### Computed density of states near the Fermi level and work function of films that contain nitrogen

The table lists 8 films that contain nitrogen with their density of states near the Fermi level and work function. We calculated these values with HSE06, using the unnamed plane-wave code. The geometries come from an earlier relaxation with r2SCAN.

| crystal | crystal structure | film | DOS within 0.2 eV of the Fermi level (states/eV per atom) | work function (eV) |
|---|---|---|---|---|
| Hf2NbVN4(010) | Cm | 7.8 Å | 0.24 | 3.496 |
| Hf2Ti2C3N(11-20) | R-3m | 7.9 Å | 0.21 | 3.631 |
| VMoN2(11-20) | P-6m2 | 4.2 Å | 0.40 | 4.036 |
| Hf2TiN3(100) | P2_1/m | 16.2 Å | 0.29 | 3.937 |
| ThN(001) | rock salt | 12.8 Å | 0.37 | 1.711 |
| HfTiNbN3(11-20) | P3m1 | 7.7 Å | 0.29 | 3.046 |
| HfN(10-10) | NiAs type | 13.5 Å | 0.26 | 3.894 |
| Ta2CN(110) | Cmc2_1 | 4.1 Å | 0.48 | 2.935 |

No systematic dependence of the work function on the density of states near the Fermi level appears in these data. We separate the 5 crystals that contain hafnium from the rest. Their mean density of states near the Fermi level is 0.26 states/eV per atom, against 0.42 states/eV per atom for the others.